Here we look at 10 crystals of three elements. The table shows their density, formation energy and volume per atom. We calculated these values with PET-MAD-S 1.6, using UPET 0.3.1. The mean atomic mass is not a calculated result. It follows directly from the chemical formula.

| crystal | structure | density (g/cm³) | formation energy (eV/atom) | volume per atom (Å³) | mean atomic mass (u) |
|---|---|---|---|---|---|
| K2Na3F5 | I4/mmm | 2.64 | -2.91 | 15.2 | 24 |
| Li2ICl | P3m1 | 2.79 | -1.77 | 26.2 | 44 |
| Ca3MgF8 | Cmmm | 3.26 | -4.10 | 12.6 | 25 |
| NbGaS4 | R-3m | 4.18 | -0.52 | 19.2 | 48 |
| Cs2SnBr6 | Fm-3m | 4.38 | -1.58 | 36.4 | 96 |
| LiAgH2 | R-3m | 5.13 | -0.02 | 9.5 | 29 |
| Sc2Ge2Te5 | Cm | 5.48 | -0.78 | 29.4 | 97 |
| TaNb5P6 | Cm | 7.22 | -1.09 | 15.9 | 69 |
| Zn2AlPd | F-43m | 7.74 | -0.34 | 14.2 | 66 |
| Pb2SeS | C2/m | 7.76 | -0.69 | 28.1 | 131 |

The density and the mean atomic mass tend to move together. Where the density is higher, the mean atomic mass is usually higher too. A few crystals may not follow this. Here is one exception. The density of LiAgH2 is 5.13 g/cm³, and that of NbGaS4 is 4.18 g/cm³. So LiAgH2 has the higher density. But the mean atomic mass of LiAgH2 is lower: 29 u, compared with 48 u for NbGaS4. Why is NbGaS4 less dense than LiAgH2? Its atoms are heavier, so that is not the answer. The answer is space. Each atom of NbGaS4 has 19.2 Å³, while each atom of LiAgH2 has 9.5 Å³. Density is mean atomic mass over volume per atom, and here the volume wins. Zn2AlPd and Cs2SnBr6 give a further exception. Look first at the density. Zn2AlPd has 7.74 g/cm³, and Cs2SnBr6 has 4.38 g/cm³. Now look at the mean atomic mass. Zn2AlPd has 66 u, and Cs2SnBr6 has 96 u. So the mean atomic mass of Zn2AlPd is lower, even though its density is higher. Density depends on two things. One is the mean atomic mass. The other is the volume per atom. The atoms of Cs2SnBr6 are heavier than those of Zn2AlPd. But they also take up more room, 36.4 Å³ against 14.2 Å³. That larger volume is why Cs2SnBr6 is the less dense crystal. A similar density does not mean a similar mean atomic mass. Zn2AlPd has 7.74 g/cm³ and Pb2SeS has 7.76 g/cm³. Yet their mean atomic mass values are 66 u and 131 u.